Results for point defects in crystals that contain gallium: change in volume per atom and distance to the site's neighbours

Listed below are the calculated change in volume per atom and distance to the site's neighbours of 9 point defects in crystals that contain gallium. All values come from PBE calculations carried out in GPAW.

| crystal | crystal structure | defect | change in volume (%) | mean distance to neighbours (Å) |
|---|---|---|---|---|
| YGa2 | P6/mmm | 12.5% Sn | 3.0 | 2.604 |
| Ga2CS | P3m1 | 12.5% Cd, +2% biaxial strain in the (0001) plane | 2.0 | 2.261 |
| GaInBiAs | Pmm2 | 25% Sn | 1.5 | 2.850 |
| AlGaSbAs | P3m1 | Cd-doped, cell of 36 atoms | 0.6 | 2.723 |
| Al3Ga3SbAs5 | P3m1 | 11.1% Ge | 0.6 | 2.604 |
| Al3Ga3Fe2 | P2/m | Ge-doped, cell of 32 atoms | -0.1 | 2.295 |
| Al3Ga3As4P2 | P3m1 | 11.1% Si | -0.1 | 2.374 |
| Ga2SbAs | P3m1 | Zn-doped, cell of 36 atoms | -0.5 | 2.558 |
| Ga3Te4 | Fd-3m | 8.33% Zn | -0.8 | 2.687 |

In this set of crystals, the distance to the site's neighbours does not follow the change in volume per atom in any recognizable way. The largest distance to the site's neighbours in the table belongs to GaInBiAs with 25% Sn, at 2.850 Å, and the smallest to Ga2CS with 12.5% Cd, at 2.261 Å.